# Point defects in crystals that contain nitrogen: distance to the site's neighbours and change in volume per atom

r2SCAN calculations in VASP 6.6.1 give the distance to the site's neighbours and change in volume per atom of the 9 point defects in crystals that contain nitrogen listed here.

```
crystal  crystal structure                                                               defect  mean distance to neighbours (Å)  change in volume (%)
Al3BN4               P-42m  Be-doped, +2.4% biaxial strain in the (001) plane, cell of 32 atoms                            1.846                -1.489
Cu3N             ReO3 type                                            C-doped, cell of 32 atoms                            1.890                 0.073
Ga5InN6                 R3                                                               20% Zn                            2.002                 0.587
Al2PN                 R-3m                                                              14.3% C                            2.109                -0.095
ZrTi2N3               Immm                                                               10% Mn                            2.232                 0.543
TaNb4N5                 Cm                                                              6.67% O                            2.254                 0.099
InN            zinc blende                                           Hg-doped, cell of 32 atoms                            2.295                 0.655
Ti2InN            P6_3/mmc                                           Se-doped, cell of 32 atoms                            2.372                 4.611
CuCSN                  R3m                                            I-doped, cell of 32 atoms                            2.544                 4.607
```

At 4.611 %, the change in volume per atom of Se-doped Ti2InN is the largest in the table. At -1.489 %, that of Be-doped Al3BN4 is the smallest. In most cases, the crystals with the larger distance to the site's neighbours also have the larger change in volume per atom. Against this tendency, TaNb4N5 with 6.67% O has a larger distance to the site's neighbours than Ga5InN6 with 20% Zn (2.254 Å against 2.002 Å) and yet a smaller change in volume per atom (0.099 % against 0.587 %).